### Results for films that contain nickel: maximum atomic spin moment and surface energy

Below are the maximum atomic spin moment and surface energy of 13 films that contain nickel, all calculated with PBEsol using VASP 6.6.1.

| crystal | crystal structure | film | max. spin moment of an atom (μB) | surface energy (J/m²) |
|---|---|---|---|---|
| MnNi(110) | CsCl type | 8.1 Å | 3.67 | 2.0 |
| Mn2CoNi(110) | P4/mmm | 6.1 Å | 3.45 | 2.4 |
| Fe2Ni(001) | Cmcm | 3.4 Å | 2.85 | 2.6 |
| FeCoNi(100) | I4mm | 6.1 Å | 2.84 | 2.7 |
| Fe2CoNi(110) | Pmmm | 6.1 Å | 2.69 | 2.5 |
| Fe3NiSi2(010) | Amm2 | 3.9 Å | 2.09 | 1.8 |
| CoNi2Cu(110) | Pmm2 | 4.0 Å | 1.83 | 2.1 |
| NiCu3Ru(110) | I4mm | 7.1 Å | 0.99 | 2.3 |
| NiCu2Pt(010) | Cm | 6.6 Å | 0.56 | 2.1 |
| TiNi2W(110) | P4/mmm | 5.6 Å | 0.42 | 2.7 |
| NiCu(001) | P4/nmm | 21.1 Å | 0.40 | 1.8 |
| AlNi3(311) | Cu3Au type | 6.4 Å | 0.34 | 2.6 |
| NiCuO4(110) | Imma | 7.9 Å | 0.26 | 0.9 |

I see no clear connection between the maximum atomic spin moment and the surface energy of these crystals. The 5 crystals that contain copper have a mean surface energy of 1.8 J/m², the others a mean of 2.4 J/m².